Calculations with HSE06@PBE in GPAW gave the minimum direct gaps of 8 crystals that contain oxygen. The table shows the results. All structures were first relaxed with PBEsol. The calculations here used those structures. The mean atomic mass is set by the formula of each crystal. The calculations do not affect it.

```
crystal             mean atomic mass (u)  minimum direct gap (eV)
MgCd3O4 (P3m1)                        53                    1.400
HfSi2GeO8 (I-4m2)                     36                    3.267
Sn3CO8 (C2)                           41                    3.549
YNbSi2O8 (I-4)                        30                    4.931
NaTa3O8 (Pmmn)                        58                    5.072
LiYO2 (P2_1/c)                        32                    5.880
BaCO3 (R32)                           39                    6.056
Ba3Hf2SnO9 (P-3m1)                    69                    6.418
```

In this set, the minimum direct gap does not follow the mean atomic mass in any clear way. Ba3Hf2SnO9 has the largest minimum direct gap in the table, 6.418 eV. MgCd3O4 has the smallest, 1.400 eV.